## The density, volume per atom and maximum atomic spin moment of crystals of space group Cmmm

I ran PBE calculations in VASP 6.6.1 for 13 crystals of space group Cmmm, and the table below gives the density, volume per atom and maximum atomic spin moment that came out of them. The mean atomic mass is listed only for reference, since it follows from the formula rather than from the calculations.

```
crystal,density (g/cm³),volume per atom (Å³),mean atomic mass (u),max. spin moment of an atom (μB)
GdGa2Fe,7.7,19.1,88.14,6.774
BaEuAl8,3.7,22.5,50.51,6.556
Mn3CoNi4,8.0,11.9,57.31,3.414
CrCoF4,4.3,12.2,31.15,3.358
Fe4Co3Pd,8.7,12.1,63.32,2.827
Fe5NiPt2,11.7,12.9,91.01,2.761
TiMnO4,4.6,10.1,27.80,2.714
Fe7Pd,8.5,12.2,62.17,2.696
CoPdF4,5.1,13.2,40.22,2.580
CoNiPdPt,12.9,13.4,104.78,1.950
V2Se5,4.5,26.0,70.96,0.767
Ta2IrRuO8,9.4,11.5,65.27,0.598
Mn2AlB2,5.8,9.1,31.70,0.419
```

The density and the mean atomic mass broadly go together here, so that a higher density usually comes with a higher mean atomic mass. An example that does not follow the pattern is Mn3CoNi4, whose density of 8.0 g/cm³ exceeds the 4.5 g/cm³ of V2Se5, while the mean atomic mass of Mn3CoNi4 (57.31 u) is lower than that of V2Se5 (70.96 u). Although the atoms of V2Se5 are heavier than those of Mn3CoNi4, V2Se5 is less dense. The reason is the volume per atom: 26.0 Å³ for V2Se5 against 11.9 Å³ for Mn3CoNi4. Density is mean atomic mass over volume per atom, so the extra room more than makes up for the heavier atoms. CoNiPdPt comes out with the highest density in the table (12.9 g/cm³), and BaEuAl8 with the lowest density (3.7 g/cm³). Averaged over the 3 crystals that contain nickel, the density is 10.9 g/cm³, compared with 6.2 g/cm³ for the rest.